## Calculated values of change in volume per atom and maximum atomic spin moment for point defects in crystals that contain yttrium

The table lists the change in volume per atom and maximum atomic spin moment of 7 point defects in crystals that contain yttrium, calculated with PBE in VASP 6.6.1.

| crystal | crystal structure | defect | change in volume (%) | max. spin moment of an atom (μB) |
|---|---|---|---|---|
| YTaO4 | C2/m | 25% Hf | 1.48 | 0.4 |
| YAgO2 | P6_3/mmc | Cd-doped, +1.2% biaxial strain in the (0001) plane, cell of 32 atoms | 0.95 | 0.2 |
| LaYTa2O8 | P2 | N-doped, cell of 24 atoms | 0.73 | 0.5 |
| LuYO3 | P3m1 | Ti-doped, cell of 30 atoms | -0.52 | 0.8 |
| PrYAl4 | F-43m | 25% Ge | -1.06 | 2.0 |
| YPtSb | half-Heusler | 25% V | -3.67 | 2.0 |
| YF3 | Pnma | 25% Ti | -5.00 | 0.9 |

A larger maximum atomic spin moment is, in most cases, accompanied by a smaller change in volume per atom. PrYAl4 with 25% Ge departs from this trend. Its maximum atomic spin moment is larger than that of YF3 with 25% Ti (2.0 μB against 0.9 μB), yet its change in volume per atom is larger (-1.06 % against -5.00 %). Separating the 4 crystals that contain oxygen from the rest gives a mean maximum atomic spin moment of 0.5 μB for this group and 1.6 μB for the remainder.